The table lists maximum gap near the Fermi level and distance to the site's neighbours for 10 point defects in crystals that contain silicon. All values were calculated with PBE in VASP.

| crystal | crystal structure | defect | max. gap near the Fermi level (eV) | mean distance to neighbours (Å) |
|---|---|---|---|---|
| SiC4 | R3m | B-doped, cell of 40 atoms | 0.211 | 1.845 |
| SiGe5N8 | I-4 | 10% Ga | 1.891 | 1.907 |
| SiC | P6_3mc | N-doped, cell of 48 atoms | 1.330 | 1.928 |
| Mg2SiGeN4 | Pc | Ga-doped, cell of 32 atoms | 3.007 | 1.949 |
| Si3SnC4 | R3m | Ge-doped, cell of 32 atoms | 0.682 | 1.970 |
| Si | diamond | 3.12% C | 0.547 | 2.003 |
| Si3Ge3N8 | R-3m | O-doped, cell of 28 atoms | 1.599 | 2.025 |
| Si5GeN8 | R-3m | Ce-doped, cell of 56 atoms | 1.719 | 2.125 |
| VCoSi | half-Heusler | 12.5% Ti | 0.546 | 2.400 |
| Si4Ge | Imma | In-doped, cell of 30 atoms | 0.301 | 2.556 |

Of all entries, Ga-doped Mg2SiGeN4 has the largest maximum gap near the Fermi level (3.007 eV). B-doped SiC4 has the smallest (0.211 eV). Knowing the distance to the site's neighbours of a crystal here says little about its maximum gap near the Fermi level. Consider N-doped SiC and Ga-doped Mg2SiGeN4. Their distance to the site's neighbours is almost equal, at 1.928 Å and 1.949 Å. Their maximum gap near the Fermi level is not, at 1.330 eV and 3.007 eV.